For 9 point defects in crystals that contain sulfur we computed the defect formation energy and maximum shift of a host atom at the SevenNet-0+D3(BJ) level in SevenNet. The results are given in the following table.

```
crystal	crystal structure	defect	defect formation energy (eV)	max. shift of a host atom (Å)
Al8Te4SeS3	–	Se-on-Te antisite (site 1 of 2), sheet, cell of 32 atoms	-1.274	0.45
PtSeS	P3m1	F interstitial, cell of 25 atoms	-1.076	0.25
Ga4SeS3	Imm2	S-on-Se antisite, cell of 32 atoms	-0.304	0.03
Ga2In2Se3S	P3m1	Se-on-S antisite, +1% biaxial strain in the (0001) plane, cell of 32 atoms	0.146	0.05
SnS2	CdI2 type	S-on-Sn antisite, cell of 27 atoms	1.472	0.09
HfSnSe3S	P3m1	Sn-on-Se antisite (site 2 of 3), cell of 24 atoms	1.856	0.38
TiSnS4	P-3m1	S-on-Sn antisite, cell of 24 atoms	2.587	0.12
MgZn4Se4S	R3m	Se vacancy (site 1 of 4), cell of 29 atoms	3.922	0.76
Mo4SeS7	Pm	Mo vacancy (site 1 of 4), cell of 23 atoms	5.064	0.24
```

The largest maximum shift of a host atom in the table belongs to the Se vacancy in MgZn4Se4S (0.76 Å), and the smallest to the S-on-Se antisite in Ga4SeS3 (0.03 Å). We see no clear link between the defect formation energy and the maximum shift of a host atom for these crystals. All defects here are neutral. Their energies assume atoms are exchanged with the pure elements.